Unnamed-code calculations at the PBE level were carried out for 12 films that contain calcium, and the resulting band gap, surface energy and density of states near the Fermi level are tabulated below.

| crystal | crystal structure | film | band gap (eV) | surface energy (J/m²) | DOS within 0.2 eV of the Fermi level (states/eV per atom) |
|---|---|---|---|---|---|
| CaLaCu4Ge4(010) | C2/m | 6.3 Å | 0.0 | 1.148 | 0.476 |
| CaAg4Bi2(10-10) | R-3m | 7.0 Å | 0.0 | 0.571 | 0.271 |
| Ca3Cu2Cl2O4(101) | I4/mmm | 3.8 Å | 0.0 | 0.690 | 0.321 |
| CaMn5S6(100) | C2/m | 5.5 Å | 0.0 | 0.683 | 0.447 |
| Ca3Al2GaSb(100) | Imm2 | 8.6 Å | 0.0 | 0.708 | 0.412 |
| BaCa5(010) | C2/m | 12.0 Å | 0.0 | 0.514 | 1.424 |
| CaSiGe(11-20) | R3m | 5.9 Å | 0.0 | 0.833 | 0.757 |
| CaGa2(11-20) | P6_3/mmc | 9.0 Å | 0.0 | 0.973 | 0.684 |
| SrCa5(100) | C2/m | 9.7 Å | 0.0 | 0.434 | 1.439 |
| CaSi2(11-20) | R-3m | 3.9 Å | 0.0 | 0.821 | 0.481 |
| CaSb2(010) | P2_1/m | 10.7 Å | 0.0 | 0.550 | 0.616 |
| BaCaGa4P4(11-20) | P-3m1 | 5.9 Å | 0.0 | 0.756 | 0.399 |

- The highest surface energy in the table is found for CaLaCu4Ge4(010) (1.148 J/m²), the lowest for SrCa5(100) (0.434 J/m²).
- No systematic connection is found between the density of states near the Fermi level and the surface energy of the crystals listed.
- The density of states near the Fermi level of CaLaCu4Ge4(010) (0.476 states/eV per atom) is nearly the same as that of CaSi2(11-20) (0.481 states/eV per atom), but the surface energy differs clearly: 1.148 J/m² against 0.821 J/m².